**Calculated minimum optical phonon frequency and longitudinal speed of sound of crystals of three elements**

This data set lists the minimum optical phonon frequency and longitudinal speed of sound of 15 crystals of three elements, all calculated with r2SCAN in the unnamed plane-wave code.

```
crystal                min. optical phonon at Γ (cm⁻¹)  longitudinal speed of sound (km/s)
SrCa2F6 (P-3m1)                                   97.7                               6.120
InAuTe2 (I-42d)                                   15.8                               3.160
GaAgTe2 (I-42d)                                   30.3                               3.460
Zn6SnO8 (Fm-3m)                                   61.4                               6.052
AgPtW2 (Pmm2)                                     57.3                               4.599
Y3CuN (Pm-3m)                                     60.4                               5.008
TiPtGe (half-Heusler)                            197.0                               5.079
AlCuO2 (P6_3/mmc)                                 76.7                               7.720
MnNiSn (P6_3/mmc)                                 82.9                               4.313
LaRuC (P4/nmm)                                    40.7                               3.859
ZnCdO2 (P3m1)                                     25.1                               4.948
ScGaO3 (R3c)                                     174.7                               7.743
TaRhRu2 (P4/mmm)                                 126.4                               5.932
TiRuGe (P4/nmm)                                  141.2                               5.433
Ta2WN3 (R32)                                     164.7                               6.559
```

In general, the longitudinal speed of sound follows the minimum optical phonon frequency: where the minimum optical phonon frequency is higher, the longitudinal speed of sound is usually higher too. One departure from this trend is TiPtGe: its minimum optical phonon frequency of 197.0 cm⁻¹ is higher than that of AlCuO2 (76.7 cm⁻¹), yet its longitudinal speed of sound, 5.079 km/s, is lower than the 7.720 km/s of AlCuO2. The longitudinal speed of sound ranges from 3.160 km/s for InAuTe2 up to 7.743 km/s for ScGaO3. For the 4 crystals that contain oxygen, the mean longitudinal speed of sound comes to 6.616 km/s, against 4.866 km/s for the other entries.